### Calculated formation energy, mean nearest-neighbour distance and density, crystals that contain cobalt

The table lists formation energy, mean nearest-neighbour distance and density for 7 crystals that contain cobalt. I calculated all values with PET-OMat-S in UPET 0.3.1.

| crystal | formation energy (eV/atom) | mean nearest-neighbour distance (Å) | density (g/cm³) |
|---|---|---|---|
| Co2P (P-62m) | -0.52 | 2.1992 | 7.677 |
| Co3Au5 (P4mm) | 0.13 | 2.6521 | 15.623 |
| CoRu3 (Pmm2) | 0.09 | 2.5911 | 11.550 |
| MnInFeCo (F-43m) | 0.16 | 2.5923 | 8.809 |
| TaCo3 (R-3m) | -0.25 | 2.5011 | 12.369 |
| CoNi2Si6 (Cmcm) | -0.41 | 2.3213 | 4.878 |
| MnAlCo2 (Heusler) | -0.38 | 2.4615 | 7.224 |

Where the mean nearest-neighbour distance is larger, the density is mostly higher as well. MnInFeCo and TaCo3 go against this. MnInFeCo has the larger mean nearest-neighbour distance (2.5923 Å against 2.5011 Å), yet its density is lower: 8.809 g/cm³ against 12.369 g/cm³. The density is highest for Co3Au5, with 15.623 g/cm³, and lowest for CoNi2Si6, with 4.878 g/cm³.